# Computed distance to the site's neighbours and substitution energy, point defects in crystals that contain tungsten

The data set covers 16 point defects in crystals that contain tungsten. Their distance to the site's neighbours and substitution energy are computed values, from PET-OMat-S+D3(BJ) calculations run in UPET 0.3.1.

| crystal | crystal structure | defect | mean distance to neighbours (Å) | substitution energy (eV) |
|---|---|---|---|---|
| WTeSe | P3m1 | Nb-doped, cell of 36 atoms | 2.60 | -1.32 |
| W4Te3Se5 | P3m1 | Nb-doped, cell of 36 atoms | 2.66 | -1.17 |
| W4Te3S5 | P3m1 | Ta-doped, cell of 36 atoms | 2.46 | -1.15 |
| WMoTeSe3 | P3m1 | P-doped, cell of 24 atoms | 2.45 | 0.05 |
| ZrWN2 | P-6 | Hf-doped, cell of 36 atoms | 2.09 | 0.16 |
| W2SeS3 | P3m1 | Cl-doped, cell of 24 atoms | 2.47 | 0.18 |
| WMo3Se3S5 | Cm | Re-doped, cell of 24 atoms | 2.45 | 1.20 |
| WS2 | P6_3/mmc | Mn-doped, cell of 24 atoms | 2.31 | 1.24 |
| WMo3S8 | Pmm2 | Re-doped, cell of 24 atoms | 2.39 | 1.25 |
| W4TeSe7 | P3m1 | I-doped, cell of 48 atoms | 2.74 | 1.32 |
| W3MoSe2S6 | Pm | P-doped, cell of 24 atoms | 2.45 | 1.43 |
| WMo3Se5S3 | P3m1 | As-doped, cell of 36 atoms | 2.56 | 1.56 |
| W3MoSe3S5 | Cm | Bi-doped, cell of 24 atoms | 2.84 | 1.84 |
| WSe2 | P6_3/mmc | Al-doped, cell of 24 atoms | 2.54 | 2.05 |
| WMoSeS3 | P3m1 | Fe-doped, cell of 24 atoms | 2.31 | 2.46 |
| W2Mo2Se5S3 | P3m1 | Bi-doped, cell of 36 atoms | 2.82 | 4.72 |

Across these entries, distance to the site's neighbours does not follow substitution energy in any obvious way. The highest substitution energy in the table belongs to Bi-doped W2Mo2Se5S3 (4.72 eV), and the lowest to Nb-doped WTeSe (-1.32 eV). Of the crystals in the table, 5 contain tellurium. Their mean substitution energy is -0.45 eV, whereas the others average 1.64 eV.

The pure elements serve as the source and sink of exchanged atoms, and all defects are neutral.